## Net spin moment per atom and density across crystals that contain lithium

Unnamed-code calculations at the PBEsol level gave the net spin moment per atom and density of the 8 crystals that contain lithium listed here.

```
crystal            net moment per atom (μB)  density (g/cm³)
LiCuO2 (R-3m)                           0.0             4.98
LiMg14Ti (Amm2)                         0.0             1.89
LiVMnO4 (Cmcm)                          0.7             3.84
LiMnPd2 (Heusler)                       1.1             8.39
Na2LiNi3O6 (P-1)                        0.2             4.82
LiMn4CuS8 (F-43m)                       0.7             4.09
LiMn2FeO6 (R3)                          0.1             4.88
LiNbVO4 (P4_322)                        0.4             4.66
```

The density is highest for LiMnPd2 (8.39 g/cm³) and lowest for LiMg14Ti (1.89 g/cm³). Density and net spin moment per atom show no clear relation in this table.